**Computed work function and surface energy across films that contain silicon**

This table covers 18 films that contain silicon. Their work function and surface energy come from PBEsol calculations run in SIESTA.

```
crystal            crystal structure    film  work function (eV)  surface energy (J/m²)
CaCo2Si2(100)                 I4/mmm   5.8 Å               3.815                    2.1
BaSi2(11-20)               CdI2 type   8.2 Å               2.921                    0.6
Pt2Si(100)                    I4/mmm   5.9 Å               4.994                    1.9
SrScSi2Sn2(010)                 Amm2   8.5 Å               3.324                    0.7
NiPtSi2(110)                    P4mm   4.6 Å               4.915                    1.2
NiPdSi2(100)                  Pmn2_1  10.2 Å               4.646                    1.9
Co2Si(001)                      Pnma   3.5 Å               4.296                    2.9
TiNbSi4(110)                    F222   4.1 Å               3.956                    2.2
LaCu2Si2(100)                 I4/mmm   8.2 Å               3.729                    1.8
W3Si5Ge(010)                    Fmm2  20.5 Å               4.275                    2.7
Ni2Pt2SiGe(11-20)               P3m1   7.8 Å               4.772                    1.9
CoSi(001)                      P2_13   8.8 Å               4.474                    2.4
NiRuSi2(001)                    P2_1   4.6 Å               4.406                    2.2
BaIn2SiGe(100)                  I4mm   6.9 Å               3.474                    0.6
ZrCuSiP(100)                  P4/nmm   3.6 Å               4.472                    2.0
Zr2SiC(010)                   Pmc2_1  15.1 Å               3.634                    2.3
LaMnSi(100)                   P4/nmm  10.0 Å               2.537                    1.5
NiSi2(111)                  fluorite  15.6 Å               4.562                    1.3
```

No clear link between the surface energy and the work function appears in these data. A mean work function of 4.894 eV holds for the 3 crystals that contain platinum. The remaining ones average 3.901 eV.